For each of 11 films with (100) faces that contain oxygen, the electron affinity, minimum direct gap and ionisation energy given in the table were obtained from PBE calculations carried out with CP2K 2026.2. The calculations were performed on structures that had been relaxed with r2SCAN beforehand.

```
crystal,crystal structure,film,electron affinity (eV),minimum direct gap (eV),ionisation energy (eV)
CsAuO(100),Cmcm,11.6 Å,1.6,1.187,2.8
NbSi2BiO8(100),I-4m2,3.4 Å,5.5,1.190,6.7
SnO2(100),rutile,12.1 Å,6.7,1.401,8.1
TiSiO4(100),C2/m,8.9 Å,4.4,1.669,5.8
Mg4Zn3O7(100),C2/m,9.5 Å,2.7,2.446,4.3
ZrTiO4(100),Pmma,9.7 Å,4.3,2.675,6.5
Sr2MgWO6(100),I4/m,5.6 Å,2.1,2.804,4.9
HfSiO4(100),P-42_1m,6.7 Å,4.1,3.615,7.8
HfO2(100),C2/m,12.6 Å,2.1,3.671,5.6
ZrO2(100),P4_2/nmc,3.6 Å,2.7,3.704,6.3
Al2O3(100),C2/m,5.8 Å,2.7,4.492,7.1
```

The largest electron affinity in the table belongs to SnO2(100), with 6.7 eV. At the other end of the range lies CsAuO(100), with 1.6 eV. A positive relation between electron affinity and ionisation energy is apparent. Crystals whose electron affinity is larger generally have a higher ionisation energy, though not in every case. An exception is TiSiO4(100). Its electron affinity (4.4 eV) is larger than that of Al2O3(100) (2.7 eV), yet its ionisation energy, 5.8 eV, is lower than the 7.1 eV of Al2O3(100). The tendency is also not borne out by NbSi2BiO8(100) and HfSiO4(100). In this case the crystal with the larger electron affinity, NbSi2BiO8(100) at 5.5 eV versus 4.1 eV, has the lower ionisation energy, 6.7 eV against 7.8 eV.